Below are 9 point defects in crystals that contain molybdenum. For each, the table gives change in volume per atom and distance to the site's neighbours as calculated with r2SCAN+rVV10 in VASP.

| crystal | crystal structure | defect | change in volume (%) | mean distance to neighbours (Å) |
|---|---|---|---|---|
| MoTe2 | P6_3/mmc | Sn-doped, cell of 24 atoms | 3.7 | 2.983 |
| Mo4Te5S3 | Cm | I-doped, cell of 24 atoms | 2.7 | 2.797 |
| W3MoTe4Se4 | Pm | Sb-doped, cell of 24 atoms | 2.4 | 2.939 |
| NbMo3Se8 | Pmm2 | Te-doped, cell of 24 atoms | 1.6 | 2.711 |
| VMo3Te6S2 | Pmm2 | 16.7% Bi | 0.4 | 2.891 |
| TiMoTe2S2 | P-6m2 | W-doped, cell of 24 atoms | 0.0 | 2.707 |
| Mo2TeSe2S | P3m1 | I-doped, cell of 24 atoms | −0.5 | 2.762 |
| MoTeSe | P6_3mc | 12.5% Sb | −1.0 | 2.768 |
| MoPI | P6_3mc | S-doped, cell of 24 atoms | −1.6 | 2.410 |

Distance to the site's neighbours ranges from 2.410 Å for S-doped MoPI to 2.983 Å for Sn-doped MoTe2. There is a tendency here. Crystals with a larger distance to the site's neighbours usually have a larger change in volume per atom. Compare MoTeSe with 12.5% Sb with Te-doped NbMo3Se8. MoTeSe with 12.5% Sb has the larger distance to the site's neighbours (2.768 Å against 2.711 Å), but its change in volume per atom is smaller (−1.0 % against 1.6 %).